**Table of calculated elastic constant C13, Poisson's ratio and elastic constant C33: crystals that contain palladium**

Below are 6 crystals that contain palladium, each with its elastic constant C13, Poisson's ratio and elastic constant C33 as calculated with EAM in LAMMPS.

| crystal | C13 (GPa) | Poisson's ratio | C33 (GPa) |
|---|---|---|---|
| Co4Ag3Pd (R-3m) | 115.2 | 0.352 | 274.1 |
| Ni3Pd (R-3m) | 93.7 | 0.327 | 263.8 |
| Fe9CoPd2 (P4/mmm) | 156.4 | 0.326 | 221.9 |
| Fe2Co3Pd3 (P-4m2) | 157.9 | 0.362 | 215.8 |
| FeCoNiPd (P4mm) | 158.8 | 0.371 | 202.8 |
| Co2NiPd (R-3m) | 106.5 | 0.344 | 276.7 |

In general, the elastic constant C13 rises with the Poisson's ratio, although not in every case. The tendency does not hold between Co2NiPd and Fe9CoPd2: the Poisson's ratio is 0.344 for Co2NiPd and 0.326 for Fe9CoPd2, but the elastic constant C13 is 106.5 GPa for Co2NiPd and 156.4 GPa for Fe9CoPd2, so Co2NiPd has the lower elastic constant C13. The Poisson's ratio ranges from 0.326 for Fe9CoPd2 to 0.371 for FeCoNiPd. A close match in Poisson's ratio (0.327 for Ni3Pd, 0.326 for Fe9CoPd2) comes with a clear difference in elastic constant C13 (93.7 GPa for Ni3Pd, 156.4 GPa for Fe9CoPd2).